Density of states near the Fermi level and Fermi velocity of elemental crystals

Here are 9 elemental crystals with their density of states near the Fermi level and Fermi velocity, all calculated with r2SCAN in GPAW 26.7.0. For the structures, I rely on relaxations done with PBEsol before the present calculations.

| crystal | structure | DOS within 0.2 eV of the Fermi level (states/eV per atom) | mean Fermi velocity (×10⁵ m/s) |
|---|---|---|---|
| Ga | Cmce | 0.183 | 8.219 |
| Cd | hcp | 0.203 | 14.389 |
| In | hcp | 0.449 | 15.122 |
| Cr | bcc | 0.595 | 5.791 |
| Nb | P6/mmm | 0.881 | 4.996 |
| Co | bcc | 0.939 | 5.011 |
| Ta | hcp | 1.185 | 5.222 |
| Nb | bcc | 1.411 | 6.022 |
| Pd | P6_3/mmc | 2.063 | 2.370 |

Of all the crystals here, Pd comes out with the highest density of states near the Fermi level (2.063 states/eV per atom), while Ga has the lowest (0.183 states/eV per atom). On the whole, the Fermi velocity falls as the density of states near the Fermi level rises: where the density of states near the Fermi level is higher, the Fermi velocity tends to be lower. Compare Nb (bcc) with Nb (P6/mmm). The density of states near the Fermi level is 1.411 states/eV per atom for Nb (bcc) and 0.881 states/eV per atom for Nb (P6/mmm). The Fermi velocity is 6.022 ×10⁵ m/s and 4.996 ×10⁵ m/s. So Nb (bcc) has the higher density of states near the Fermi level and yet the higher Fermi velocity.